**Single layers: in-plane Young's modulus and mean nearest-neighbour distance**

Below are in-plane Young's modulus and mean nearest-neighbour distance of 10 single layers. All values come from MACE-MPA-0+D3(BJ) calculations in MACE.

```
crystal     in-plane Young's modulus (N/m)  mean nearest-neighbour distance (Å)
BN                                  174.56                               1.4413
WMoSe4                              123.87                               2.5320
SnO2                                111.92                               2.1206
BP                                  103.97                               1.8302
BAs                                  79.15                               1.9070
ScBiSb2Te6                           49.76                               2.9455
Bi2Se3                               47.28                               2.9048
GaInTe2                              45.02                               2.6878
BiSbTe3                              45.01                               3.0495
InSbTeSe2                            39.18                               2.8245
```

The in-plane Young's modulus and the mean nearest-neighbour distance largely run against each other: a higher in-plane Young's modulus usually comes with a smaller mean nearest-neighbour distance. The trend does not hold for WMoSe4 and BP. With 123.87 N/m against 103.97 N/m, the in-plane Young's modulus of WMoSe4 is higher, while its mean nearest-neighbour distance, 2.5320 Å against 1.8302 Å, is larger. The tendency also fails for ScBiSb2Te6 and GaInTe2. With in-plane Young's modulus values of 49.76 N/m and 45.02 N/m, ScBiSb2Te6 has the higher in-plane Young's modulus, yet its mean nearest-neighbour distance, 2.9455 Å, is larger than that of GaInTe2, 2.6878 Å. Separating the 4 crystals that contain tellurium gives a mean in-plane Young's modulus of 44.74 N/m for them and 106.79 N/m for the rest.